## Table of mean nearest-neighbour distance and minimum direct gap for films that contain aluminium

The table below gives the mean nearest-neighbour distance and minimum direct gap of 11 films that contain aluminium, all calculated with PBE in Quantum ESPRESSO.

| crystal | crystal structure | film | mean nearest-neighbour distance (Å) | minimum direct gap (eV) |
|---|---|---|---|---|
| Al2InN3(110) | Cmc2_1 | 14.7 Å | 1.923 | 1.639 |
| CaAl2Si2(11-20) | P-3m1 | 8.3 Å | 2.582 | 0.862 |
| YAlGaN3(100) | P2_1 | 10.2 Å | 1.943 | 1.870 |
| AlPO4(100) | I-4 | 5.1 Å | 1.586 | 5.650 |
| AlIn2AsP2(11-20) | P3m1 | 6.2 Å | 2.475 | 0.857 |
| LaAl2BiO6(100) | I-42m | 8.1 Å | 1.979 | 2.443 |
| LiAlO2(11-20) | R-3m | 12.7 Å | 1.917 | 3.566 |
| Al2In2P3N(11-20) | – | 8 Å, N at the surface | 2.184 | 0.967 |
| AlAs(110) | – | 12 Å, As at the surface | 2.464 | 1.618 |
| LaScAl2O6(100) | Imm2 | 8.0 Å | 1.963 | 2.997 |
| Al5As2P3(100) | Imm2 | 7.9 Å | 2.372 | 1.378 |

Crystals with a larger minimum direct gap tend to have a smaller mean nearest-neighbour distance, although the relation is not strict. One exception is LaAl2BiO6(100): its minimum direct gap of 2.443 eV is larger than the 1.639 eV of Al2InN3(110), but its mean nearest-neighbour distance, 1.979 Å, is larger than that of Al2InN3(110), 1.923 Å. The mean nearest-neighbour distance ranges from 1.586 Å for AlPO4(100) to 2.582 Å for CaAl2Si2(11-20).